## A table of calculated maximum gap near the Fermi level and maximum atomic spin moment for point defects in crystals that contain barium

The table lists the maximum gap near the Fermi level and maximum atomic spin moment of 9 point defects in crystals that contain barium, calculated with PBE in SIESTA. The calculations were carried out on structures relaxed with PBEsol.

```
crystal      crystal structure                            defect  max. gap near the Fermi level (eV)  max. spin moment of an atom (μB)
Ba2ZrHfO6               P4/mmm                           16.7% N                                1.99                              0.79
Ba4Ti2PtO10               Cmce  H interstitial, cell of 35 atoms                                0.65                              0.52
BaLaAlO4                  I4mm      Al vacancy, cell of 34 atoms                                2.85                              0.49
Ba2TaAlO6                Fm-3m      Ta vacancy, cell of 39 atoms                                3.51                              0.47
BaZrP2O8                 P-3m1        Si-doped, cell of 36 atoms                                3.86                              0.40
Ba2LaTaO6                 C2/m        Ag-doped, cell of 40 atoms                                3.24                              0.32
Ba2CuClO2                 R-3m        Zn-doped, cell of 24 atoms                                1.90                              0.25
BaClF                   P4/nmm      Cl vacancy, cell of 23 atoms                                4.69                              0.16
Ba4Nb2O9                P6_3/m         K-doped, cell of 30 atoms                                3.87                              0.12
```

The data showed a general tendency for the maximum atomic spin moment to be smaller where the maximum gap near the Fermi level was larger. The comparison of the Ta vacancy in Ba2TaAlO6 with Zn-doped Ba2CuClO2 ran counter to this: a maximum gap near the Fermi level of 3.51 eV against 1.90 eV came with a maximum atomic spin moment of 0.47 μB against 0.25 μB, so the maximum atomic spin moment of the Ta vacancy in Ba2TaAlO6 was larger. The calculations placed Ba2ZrHfO6 with 16.7% N at the top of the range in maximum atomic spin moment, with 0.79 μB, and K-doped Ba4Nb2O9 at the bottom, with 0.12 μB. For Si-doped BaZrP2O8 and K-doped Ba4Nb2O9, the maximum gap near the Fermi level was almost equal (3.86 eV against 3.87 eV), whereas the maximum atomic spin moment differed clearly (0.40 μB against 0.12 μB).